# Crystals that contain tantalum: volume per atom, degree of spin polarisation near the Fermi level and density

For 13 crystals that contain tantalum I calculated the volume per atom, degree of spin polarisation near the Fermi level and density with PBEsol, running the calculations in Quantum ESPRESSO. The table lists the results. The mean atomic mass is not a result of the calculations. It follows directly from each formula.

```
crystal      structure  volume per atom (Å³)  degree of spin polarisation (%)  density (g/cm³)  mean atomic mass (u)
Ba2TaFeO6       P4/mmm                 13.22                            50.72            7.631                  60.7
TaNbCrN3          Imm2                  9.90                            40.25           10.280                  61.3
Ti2Ta2NiRu5       P4mm                 14.27                            16.26           11.885                 102.2
TaCrC2            R-3m                  9.75                            32.58           10.937                  64.2
TiTaN2O           Fmmm                 11.29                            67.17            8.025                  54.6
TaCrRu2N4         P3m1                  9.76                            26.09           10.442                  61.4
Ti2Ta3N5         P-6m2                 10.22                             2.37           11.517                  70.9
TaVO4             Cmmm                 10.79                            89.13            7.590                  49.3
Ta2MnCrW2         C2/m                 15.06                            18.66           15.377                 139.4
Ta2CrC3           Immm                 10.33                            16.07           12.057                  75.0
TaMn2Al        Heusler                 12.99                            93.42           10.154                  79.5
Ta2Nb2CrN5       P-6m2                 10.16                            30.67           10.945                  67.0
TaCoNiRu          Pmmm                 12.64                             0.28           13.128                  99.9
```

Of all the crystals here, TaMn2Al has the highest degree of spin polarisation near the Fermi level (93.42 %) and TaCoNiRu the lowest degree of spin polarisation near the Fermi level (0.28 %). On the whole, a higher density goes with a lower degree of spin polarisation near the Fermi level in this table.

Against this tendency, the degree of spin polarisation near the Fermi level of Ta2MnCrW2 (18.66 %) is higher than that of Ti2Ta3N5 (2.37 %), although Ta2MnCrW2 has a higher density (15.377 g/cm³ against 11.517 g/cm³). Of the crystals in the table, 3 contain oxygen. Their mean degree of spin polarisation near the Fermi level is 69.01 %, while the others average 27.66 %. With density values of 7.631 g/cm³ and 7.590 g/cm³, Ba2TaFeO6 and TaVO4 are almost alike in this respect. Their degree of spin polarisation near the Fermi level values, 50.72 % and 89.13 %, are not.